**Computed values of density and formation energy for crystals of space group Fm-3m**

Calculations with SevenNet-0 in SevenNet yield the density and formation energy of 20 crystals of space group Fm-3m, which the table collects. These calculations leave open whether all the crystals can be made, and a number of them exist only on paper.

```
crystal    density (g/cm³)  formation energy (eV/atom)
CoPt7                 19.4                       -0.02
Ag3W                  12.2                        0.82
TiTaPb2O6              9.3                       -2.24
ZrNbPb2O6              8.0                       -2.19
BaTi2PbO6              6.9                       -2.73
TiSn2BiO6              6.9                       -1.49
Zr3V                   6.5                        0.20
Ba2TiRuO6              6.5                       -2.46
Mg2TaAlO6              5.3                       -2.49
La2ZrFeS6              5.0                       -1.38
Ag2SeBr6               4.9                       -0.13
Ag2SiF6                4.8                       -2.16
GdB12                  4.5                       -0.29
Rb2HfI6                4.5                       -1.37
Ca2SbPSe6              4.3                       -0.55
Ca2ZrTiO6              4.0                       -3.10
Rb3ScI6                3.4                       -1.51
Ca2SbPS6               3.1                       -0.60
Na2YAuCl6              3.0                       -1.52
Na2LiAlF6              2.9                       -3.12
```

No crystal here exceeds CoPt7 in density, and none falls below Na2LiAlF6. Knowing the density of a crystal here says little about its formation energy.